## Defect formation energy, maximum shift of a host atom, outward shift of the neighbours and maximum gap near the Fermi level for a set of point defects in crystals that contain phosphorus

Below are 8 point defects in crystals that contain phosphorus with their defect formation energy, maximum shift of a host atom, outward shift of the neighbours and maximum gap near the Fermi level. I computed every value in VASP at the PBEsol level.

```json
[
  {"crystal": "In4As3P", "crystal structure": "P-43m", "defect": "P vacancy, cell of 31 atoms", "defect formation energy (eV)": 2.6, "max. shift of a host atom (Å)": 0.25, "mean outward shift of neighbours (Å)": -0.25, "max. gap near the Fermi level (eV)": 0.42},
  {"crystal": "Al3GaP4", "crystal structure": "Cm", "defect": "P vacancy (site 2 of 4), cell of 31 atoms", "defect formation energy (eV)": 3.7, "max. shift of a host atom (Å)": 0.33, "mean outward shift of neighbours (Å)": -0.16, "max. gap near the Fermi level (eV)": 0.24},
  {"crystal": "AlGaIn2AsP3", "crystal structure": "Amm2", "defect": "P vacancy (next to 1 Al, 1 Ga and 2 In), cell of 31 atoms", "defect formation energy (eV)": 2.7, "max. shift of a host atom (Å)": 0.57, "mean outward shift of neighbours (Å)": -0.16, "max. gap near the Fermi level (eV)": 0.38},
  {"crystal": "GaIn5P6", "crystal structure": "P-4m2", "defect": "Ga-on-In antisite (site 3 of 3), cell of 24 atoms", "defect formation energy (eV)": -0.3, "max. shift of a host atom (Å)": 0.14, "mean outward shift of neighbours (Å)": -0.14, "max. gap near the Fermi level (eV)": 0.62},
  {"crystal": "AlIn3As2P2", "crystal structure": "Pm", "defect": "Al-on-In antisite (site 3 of 3), cell of 32 atoms", "defect formation energy (eV)": -0.5, "max. shift of a host atom (Å)": 0.14, "mean outward shift of neighbours (Å)": -0.14, "max. gap near the Fermi level (eV)": 0.54},
  {"crystal": "AlP", "crystal structure": "Imm2", "defect": "P-on-Al antisite, −1% biaxial strain in the (110) plane, cell of 32 atoms", "defect formation energy (eV)": 4.0, "max. shift of a host atom (Å)": 0.06, "mean outward shift of neighbours (Å)": 0.00, "max. gap near the Fermi level (eV)": 0.90},
  {"crystal": "Ga2AsP", "crystal structure": "Cmm2", "defect": "As-on-P antisite (site 2 of 2), cell of 32 atoms", "defect formation energy (eV)": 0.2, "max. shift of a host atom (Å)": 0.07, "mean outward shift of neighbours (Å)": 0.07, "max. gap near the Fermi level (eV)": 1.06},
  {"crystal": "CdHgPI", "crystal structure": "Pmm2", "defect": "I vacancy, cell of 31 atoms", "defect formation energy (eV)": 2.8, "max. shift of a host atom (Å)": 0.30, "mean outward shift of neighbours (Å)": 0.22, "max. gap near the Fermi level (eV)": 0.89}
]
```

As a rule, the maximum shift of a host atom is smaller where the maximum gap near the Fermi level is larger, though not in every case. The I vacancy in CdHgPI has a larger maximum gap near the Fermi level than the Al-on-In antisite in AlIn3As2P2 (0.89 eV against 0.54 eV), yet its maximum shift of a host atom is larger (0.30 Å against 0.14 Å). The defects are neutral, and their energies are for atoms exchanged with the pure elements.